### Crystals that contain sulfur: band gap and effective hole mass

Calculations with TPSS, performed in VASP 6.6.1, provide the band gap and effective hole mass of the 7 crystals that contain sulfur tabulated below. All calculations used structures that had previously been relaxed with r2SCAN.

| crystal | structure | band gap (eV) | hole mass (mₑ) |
|---|---|---|---|
| Ge4SnTe2S3 | R3m | 0.4 | 0.40 |
| MgAg2SnS4 | I-42m | 0.7 | 0.41 |
| ZnSn3S4 | P3m1 | 0.9 | 0.47 |
| Ge4Se7S | C2 | 1.9 | 0.52 |
| HfSi3S8 | C2/m | 0.5 | 0.55 |
| Si4Se7S | C2 | 2.7 | 1.04 |
| HfP2S6 | Fdd2 | 2.5 | 1.63 |

- The crystals Si4Se7S and Ge4SnTe2S3 mark the two ends of the range in band gap, with 2.7 eV and 0.4 eV, respectively.
- Crystals with a larger effective hole mass tend to have a larger band gap as well, although the relation is not strict.
- Against this tendency, HfSi3S8 has a larger effective hole mass than ZnSn3S4 (0.55 mₑ and 0.47 mₑ) but a smaller band gap (0.5 eV and 0.9 eV).
- Separating out the 3 crystals that contain tin gives a mean band gap of 0.7 eV for this subset and 1.9 eV for the others.